Lattice parameter c, Debye temperature and lattice parameter b of crystals of space group P2/c from calculation

The following table reports calculated lattice parameter c, Debye temperature and lattice parameter b for 11 crystals of space group P2/c, obtained with PBEsol in VASP 6.6.1.

```
crystal  c (Å)  elastic Debye temperature (K)  b (Å)
ZnWS4     5.70                          217.8  7.834
ZnWSe4    6.18                          176.7  7.543
YTaS4     6.44                          288.3  6.538
TaInO4    5.17                          428.4  5.808
NbInO4    5.15                          469.8  5.797
ZnWO4     4.93                          404.1  5.717
ZnTeO4    5.06                          463.5  5.669
ScNbO4    5.08                          543.1  5.667
ZnOsO4    5.09                          410.9  5.646
YTaO4     5.29                          451.8  5.422
YNbO4     5.28                          510.9  5.395
```

The Debye temperature ranges from 176.7 K for ZnWSe4 to 543.1 K for ScNbO4. In general, the Debye temperature decreases as the lattice parameter b increases, so that a larger lattice parameter b mostly goes with a lower Debye temperature. For NbInO4 and ZnOsO4 the trend is reversed: NbInO4 has the larger lattice parameter b of the two (5.797 Å against 5.646 Å), while its Debye temperature is higher (469.8 K against 410.9 K). Another deviation is found when TaInO4 is compared with ZnWO4. The larger lattice parameter b belongs to TaInO4 (5.808 Å, compared with 5.717 Å for ZnWO4), but the Debye temperature of TaInO4, 428.4 K, is higher than that of ZnWO4, 404.1 K.